Using Quantum ESPRESSO 7.5 with LDA, the density, maximum zone-centre phonon frequency without LO shift and shear modulus were calculated for 11 crystals of two elements, and the results are collected below.

```
crystal,structure,density (g/cm³),"max. phonon at Γ, no LO shift (cm⁻¹)",shear modulus (GPa)
RbC8,P6/mmm,2.6,1396.3,74.5
BN,P-6m2,2.4,1390.7,98.1
WO3,P4/nmm,7.1,1062.4,105.4
AlP,wurtzite,2.4,440.3,45.8
NiSi2,fluorite,5.0,334.8,54.4
AlRu,CsCl type,8.2,327.1,120.1
AlSb,wurtzite,4.3,325.7,29.6
AlNi,CsCl type,6.3,309.5,82.2
SrF2,fluorite,4.6,300.6,37.9
CaTl,CsCl type,7.7,139.8,21.9
AgBr,rock salt,7.2,98.1,12.4
```

The table shows a tendency for maximum zone-centre phonon frequency without LO shift and shear modulus to increase together: where the maximum zone-centre phonon frequency without LO shift is higher, the shear modulus is mostly higher. The tendency does not hold for RbC8 and AlRu. Although RbC8 has a higher maximum zone-centre phonon frequency without LO shift (1396.3 cm⁻¹, against 327.1 cm⁻¹ for AlRu), its shear modulus of 74.5 GPa is lower than the 120.1 GPa of AlRu.

A further exception concerns AlP and AlNi. AlP has the higher maximum zone-centre phonon frequency without LO shift (440.3 cm⁻¹ against 309.5 cm⁻¹), yet its shear modulus (45.8 GPa) is lower than that of AlNi (82.2 GPa). The highest shear modulus in the table belongs to AlRu (120.1 GPa). The lowest belongs to AgBr (12.4 GPa).